## Electron affinity, band gap and ionisation energy of films that contain nitrogen

Using VASP 6.6.1 with SCAN, we computed the electron affinity, band gap and ionisation energy of 7 films that contain nitrogen, and the table reports the results. All structures used here were relaxed beforehand with PBE.

```
crystal,crystal structure,film,electron affinity (eV),band gap (eV),ionisation energy (eV)
Sc3AlN4(11-20),R-3m,6.3 Å,2.34,1.523,3.864
AlGaPN(11-20),P3m1,7.0 Å,3.66,1.810,5.470
ScGaN2(11-20),P3m1,8.5 Å,2.47,2.054,4.529
TaNO(001),P2_1/c,10.3 Å,5.10,2.119,7.223
Si3N4(0001),P6_3/m,5.9 Å,3.87,2.552,6.427
Si2N2O(010),Cmc2_1,11.1 Å,3.41,3.469,6.876
BN(11-20),wurtzite,5.1 Å,2.37,4.486,6.857
```

Crystals with a higher ionisation energy tend to have a larger band gap as well, although the trend is not strict. TaNO(001) runs against this trend. Its ionisation energy is higher than that of BN(11-20) (7.223 eV against 6.857 eV), yet its band gap is smaller (2.119 eV against 4.486 eV). The highest ionisation energy in the table belongs to TaNO(001) (7.223 eV), and the lowest to Sc3AlN4(11-20) (3.864 eV).